### Shear modulus and elastic constant C44 across crystals that contain arsenic

This table covers 15 crystals that contain arsenic. Their shear modulus and elastic constant C44 were calculated in UPET at the PET-OMat-S level. Mean atomic mass is set by the formula alone and is not a calculated quantity.

```
crystal          structure  shear modulus (GPa)  C44 (GPa)  mean atomic mass (u)
TiCoAs        half-Heusler                   81         85                 60.57
B5Sb3As2               R3m                   89         82                 56.92
Zr2AsN              P4/mmm                   86         58                 67.84
NiAs2O6              P-31m                   77         52                 33.84
MgSiAs2              I-42d                   29         42                 50.56
MnAs2O6              P-31m                   65         41                 33.42
In2B2SbAsN2            R3m                   51         34                 59.49
Ba2SbAsS6            Fm-3m                   33         29                 66.37
Ga4InSb3As2            R3m                   28         25                 90.88
RbFeNiAs2            I-4m2                   24         24                 69.97
Co2As               P4/nmm                   45         18                 64.26
KMnIrAs2             I-4m2                   20         18                 87.22
Sr10As5Br4Cl          R-3m                   15         12                 80.29
Mg3Hg3As2P             P-6                    9          5                 95.06
Cd2BiAsSe6            P31m                    6          3                 98.25
```

Of all entries, TiCoAs has the highest elastic constant C44, at 85 GPa, and Cd2BiAsSe6 the lowest, at 3 GPa. Looking across the table, shear modulus and elastic constant C44 mostly move together, a higher shear modulus usually meaning a higher elastic constant C44. Co2As runs against this trend: its shear modulus is higher than that of Ga4InSb3As2 (45 GPa against 28 GPa), yet its elastic constant C44, at 18 GPa, is lower than the 25 GPa of Ga4InSb3As2. Likewise, the elastic constant C44 of In2B2SbAsN2 is lower than that of MgSiAs2 (34 GPa against 42 GPa), even though In2B2SbAsN2 has the higher shear modulus, 51 GPa compared with 29 GPa.